Calculated transverse speed of sound, lattice parameter a and shear modulus of crystals with the Heusler structure

A table of 12 crystals with the Heusler structure is given below, with the transverse speed of sound, lattice parameter a and shear modulus of each. These quantities were computed with PBEsol, and Quantum ESPRESSO was used for the calculations.

| crystal | transverse speed of sound (km/s) | a (Å) | shear modulus (GPa) |
|---|---|---|---|
| BeAlCo2 | 4.336 | 5.4190 | 120.72 |
| AlGaCo2 | 3.522 | 5.6551 | 97.76 |
| NbGaFe2 | 3.674 | 5.8390 | 123.51 |
| TaAlNi2 | 2.411 | 5.9187 | 60.57 |
| ScGaNi2 | 2.741 | 5.9554 | 54.83 |
| V2WMo | 2.512 | 6.0817 | 71.12 |
| MgNi2Sn | 2.633 | 6.0905 | 53.03 |
| ScNi2Sn | 2.690 | 6.1731 | 57.44 |
| NaLi2As | 3.059 | 6.3802 | 26.76 |
| Mg2AgSb | 1.984 | 6.9386 | 21.78 |
| Y2ZnHg | 1.992 | 7.2049 | 31.26 |
| Ca2AgSb | 2.356 | 7.4287 | 27.86 |

When the crystals are compared in pairs, the one with the larger lattice parameter a usually has the lower transverse speed of sound. Not all crystals follow the trend, as NaLi2As and TaAlNi2 show. The lattice parameter a is larger for NaLi2As (6.3802 Å versus 5.9187 Å), but the transverse speed of sound of NaLi2As, 3.059 km/s, is higher than that of TaAlNi2, 2.411 km/s. If NbGaFe2 is compared with TaAlNi2, almost equal values of lattice parameter a are found, 5.8390 Å and 5.9187 Å. The transverse speed of sound is clearly different, though: 3.674 km/s and 2.411 km/s.